**Computed lattice parameter a and density of crystals of space group P-6m2 that contain tellurium**

The table lists lattice parameter a and density for 6 crystals of space group P-6m2 that contain tellurium. All values were calculated with PBE+D3 in CP2K.

\begin{tabular}{lrr}
\hline
crystal & a (Å) & density (g/cm³) \\
\hline
GaAuTeSe & 4.129 & 6.865 \\
GaTlTeSe & 4.171 & 6.321 \\
GaHgTeSe & 4.305 & 6.245 \\
GaInTe2 & 4.248 & 5.380 \\
GaInTeSe & 4.102 & 5.272 \\
GaTe & 4.133 & 5.233 \\
\hline
\end{tabular}

The lattice parameter a is largest for GaHgTeSe and smallest for GaInTeSe, at 4.305 Å and 4.102 Å respectively. Across these crystals, knowing the density says little about the lattice parameter a.

Not every crystal listed is known to be makeable. Calculations of this kind cannot decide that, and some exist only on paper.